Crystals that contain tin compared by Young's modulus, longitudinal speed of sound, bulk modulus and elastic constant C33

Values: Young's modulus, longitudinal speed of sound, bulk modulus and elastic constant C33 of 9 crystals that contain tin, obtained from PBEsol calculations run in VASP 6.6.1.

```
crystal            Young's modulus (GPa)  longitudinal speed of sound (km/s)  bulk modulus (GPa)  C33 (GPa)
CaGaSnH (P3m1)                     80.28                               4.324                47.0       58.2
GeSn3Se4 (R3m)                     62.90                               3.650                46.9       59.0
Sn2SbBr (P-6m2)                    40.58                               3.151                38.4       64.0
MgSnPbTe3 (P3m1)                   62.48                               3.443                47.0       68.7
CdSnSe2 (R-3m)                     64.54                               3.793                62.9       82.5
Ge2Sn (I4_1/amd)                   82.91                               4.272                55.9       89.0
SnPb2Se3 (I4/mmm)                  77.23                               3.515                54.3      140.8
NiPdSn2 (P-3m1)                   116.01                               4.466               125.5      197.4
WSn2 (P6_222)                     192.24                               4.506               146.8      272.7
```

Where the Young's modulus is higher, the longitudinal speed of sound tends to be higher too. Ge2Sn goes against this: its Young's modulus is higher than that of CaGaSnH (82.91 GPa against 80.28 GPa), yet its longitudinal speed of sound is lower (4.272 km/s against 4.324 km/s). The Young's modulus is highest for WSn2, at 192.24 GPa, and lowest for Sn2SbBr, at 40.58 GPa.